Results: formation energy and mean nearest-neighbour distance for crystals with the zinc-blende structure

The table below lists the formation energy and mean nearest-neighbour distance of 14 crystals with the zinc-blende structure, which I calculated with SevenNet-l3i5 in SevenNet 0.13.0. Mean atomic mass is taken from the formula and is not an output of the runs.

```
crystal  formation energy (eV/atom)  mean nearest-neighbour distance (Å)  mean atomic mass (u)
TlBi                          0.175                               3.0639                   207
CuI                          −0.247                               2.6221                    95
BeTe                         −0.391                               2.4541                    68
CuS                          −0.192                               2.2508                    48
SnC                           0.746                               2.2035                    65
InN                           0.064                               2.1906                    64
ScN                          −1.651                               2.1198                    29
NbN                          −0.686                               2.0740                    53
TaN                          −0.717                               2.0621                    97
MoN                          −0.105                               2.0243                    55
MgO                          −2.593                               1.9995                    20
CuO                          −0.416                               1.9650                    40
AlN                          −1.436                               1.9058                    20
BN                           −1.245                               1.5666                    12
```

Of all entries, TlBi comes out with the largest mean nearest-neighbour distance (3.0639 Å). The smallest mean nearest-neighbour distance is that of BN, at 1.5666 Å. As a rule in this table, a higher mean atomic mass goes together with a larger mean nearest-neighbour distance. I note TaN against CuS as an exception: the mean atomic mass is 97 u vs. 48 u, so the mean atomic mass of TaN is higher, while its mean nearest-neighbour distance, 2.0621 Å, is smaller than the 2.2508 Å I get for CuS. MoN and ScN also go against the trend: MoN has the higher mean atomic mass (55 u against 29 u), yet its mean nearest-neighbour distance is smaller, 2.0243 Å against 2.1198 Å for ScN.